We calculate the lattice parameter c, formation energy and mean nearest-neighbour distance of 6 crystals of space group I4/mmm that contain silver with r2SCAN+rVV10 in the unnamed code and collect the values in the table below. The formula alone fixes the mean atomic mass, so it is not a calculated result.

| crystal | c (Å) | formation energy (eV/atom) | mean nearest-neighbour distance (Å) | mean atomic mass (u) |
|---|---|---|---|---|
| InCuAg2 | 8.24 | 0.0190 | 2.8384 | 98.5 |
| Ni4AgSn2Sb | 10.34 | 0.2431 | 2.5548 | 87.7 |
| InAg3 | 8.24 | -0.0566 | 2.9334 | 109.6 |
| NiAgSn | 12.53 | 0.0484 | 2.6601 | 95.1 |
| InAg4Sn2Sb | 11.39 | 0.2116 | 2.8264 | 113.2 |
| CuAg3 | 7.94 | 0.0905 | 2.8034 | 96.8 |

- Of all entries, Ni4AgSn2Sb reaches the highest formation energy (0.2431 eV/atom), while InAg3 stays at the lowest (-0.0566 eV/atom).
- Crystals with a higher formation energy mostly have a smaller mean nearest-neighbour distance.
- InAg4Sn2Sb breaks the pattern relative to NiAgSn. Its formation energy is higher (0.2116 eV/atom against 0.0484 eV/atom), and still its mean nearest-neighbour distance is larger (2.8264 Å against 2.6601 Å).